### Calculated formation energy, elastic constant C11, elastic constant C33 and elastic constant C13 of crystals that contain nitrogen

The values below are calculated, not measured. They give the formation energy, elastic constant C11, elastic constant C33 and elastic constant C13 of 10 crystals that contain nitrogen, from PET-OMat-S runs in UPET 0.3.1.

| crystal | structure | formation energy (eV/atom) | C11 (GPa) | C33 (GPa) | C13 (GPa) |
|---|---|---|---|---|---|
| Cr4MoN5 | P-6m2 | −0.5293 | 587 | 856.76 | 186.4 |
| Ta3MoN2 | P3m1 | −0.6678 | 355 | 417.25 | 205.1 |
| ZrMoCN | P3m1 | −0.7458 | 454 | 485.18 | 155.6 |
| Sc2AlIn3N6 | P31m | −0.7593 | 223 | 204.91 | 90.0 |
| Ta2Nb3CN4 | I4/mmm | −0.8848 | 487 | 504.82 | 138.5 |
| Al4PN3 | P3m1 | −1.0266 | 239 | 288.24 | 91.4 |
| Hf3V2CN4 | R-3m | −1.3651 | 420 | 417.63 | 150.0 |
| ZrTi3MoN5 | R3m | −1.4451 | 415 | 396.84 | 214.7 |
| ZrHfNbN3 | I4mm | −1.5487 | 447 | 513.63 | 114.6 |
| Hf7CN6 | R-3m | −1.7099 | 435 | 405.97 | 171.3 |

Of all crystals here, Cr4MoN5 has the highest formation energy. Its value is −0.5293 eV/atom. The lowest formation energy belongs to Hf7CN6, with −1.7099 eV/atom. Knowing the formation energy of a crystal here does not tell us much about its elastic constant C33. Compare ZrMoCN with Sc2AlIn3N6. Their formation energy is close, −0.7458 eV/atom and −0.7593 eV/atom. But the elastic constant C33 is 485.18 GPa for ZrMoCN and 204.91 GPa for Sc2AlIn3N6. Split the table in two. The 3 crystals that contain hafnium have a mean formation energy of −1.5412 eV/atom. The remaining ones average −0.8655 eV/atom.